Density and volume per atom of crystals that contain silicon: calculated values

For 13 crystals that contain silicon, the density and volume per atom were calculated with MACE at the MACE-MPA-0 level. The results are given in the table. Unlike the other quantities, the mean atomic mass follows from the composition alone and was not obtained from the calculations.

```
crystal             mean atomic mass (u)  density (g/cm³)  volume per atom (Å³)
SiGeSn6O16 (Immm)                     45            6.394                11.566
NiPtRu3Si5 (P4mm)                     70            9.142                12.667
CoNi3Si8 (Pm-3m)                      38            4.794                13.270
Co3NiSiPb (P3m1)                      78            9.720                13.405
ZrHfCo4Si4 (Cmmm)                     62            7.582                13.530
HfCoNiSi2 (P4/nmm)                    70            8.621                13.570
NbCoPtSi2 (I-4m2)                     81            9.746                13.736
SiSb2O5 (Cmc2_1)                      44            5.140                14.200
Na2Si2O5 (Ccc2)                       20            2.362                14.229
Si4Ge4SnC (Imm2)                      53            4.343                20.400
Si5Ge3 (Amm2)                         45            3.479                21.380
Zr2SiGeS8 (Pmmm)                      45            3.480                21.456
SiPb2 (Imm2)                         147            7.259                33.741
```

The density ranges from 2.362 g/cm³ for Na2Si2O5 to 9.746 g/cm³ for NbCoPtSi2. The mean atomic mass and the density are found to rise together in most cases. A departure from this tendency is seen for Si5Ge3 and CoNi3Si8. Although the mean atomic mass of Si5Ge3 (45 u) is higher than that of CoNi3Si8 (38 u), its density is lower, at 3.479 g/cm³ against 4.794 g/cm³. That Si5Ge3 is less dense than CoNi3Si8 while having heavier atoms is accounted for by the volume per atom alone. It is 21.380 Å³ for Si5Ge3 and 13.270 Å³ for CoNi3Si8, and density is the mean atomic mass divided by this volume. A mean density of 8.093 g/cm³ is obtained for the 5 crystals that contain cobalt, compared with 5.200 g/cm³ for the rest.